For 9 films that contain silver, the mean nearest-neighbour distance, surface energy and work function were calculated at the r2SCAN level using the unnamed code. The results are collected in the following table.

| crystal | crystal structure | film | mean nearest-neighbour distance (Å) | surface energy (J/m²) | work function (eV) |
|---|---|---|---|---|---|
| AlAgO2(10-10) | R-3m | 6.7 Å | 1.90 | 2.7 | 5.42 |
| Ag4TeSe5(110) | I4/m | 6.2 Å | 2.67 | 0.5 | 5.34 |
| CrAg2O2(10-10) | P-3m1 | 5.0 Å | 2.02 | 1.2 | 4.70 |
| Ni3Ag2Sn2(010) | Cm | 4.0 Å | 2.45 | 1.1 | 4.42 |
| AlCuAg(100) | Imm2 | 9.1 Å | 2.56 | 1.5 | 4.28 |
| In5Ag2(100) | C2/m | 5.0 Å | 3.00 | 0.5 | 4.12 |
| In2Ag(101) | I4/mcm | 6.7 Å | 2.84 | 0.6 | 4.08 |
| Zr4AgAu(110) | P4/mmm | 6.9 Å | 2.92 | 1.8 | 3.74 |
| Y4InAgHg2(11-20) | R-3m | 10.3 Å | 3.12 | 1.0 | 3.62 |

At one end of the mean nearest-neighbour distance range stands Y4InAgHg2(11-20) with 3.12 Å. At the other end stands AlAgO2(10-10) with 1.90 Å. The mean nearest-neighbour distance and the work function tend to run in opposite directions: where the mean nearest-neighbour distance is larger, the work function is usually smaller. An exception: Ag4TeSe5(110) has a larger mean nearest-neighbour distance than Ni3Ag2Sn2(010) (2.67 Å and 2.45 Å), but the work function of Ag4TeSe5(110), 5.34 eV, is larger than that of Ni3Ag2Sn2(010), 4.42 eV.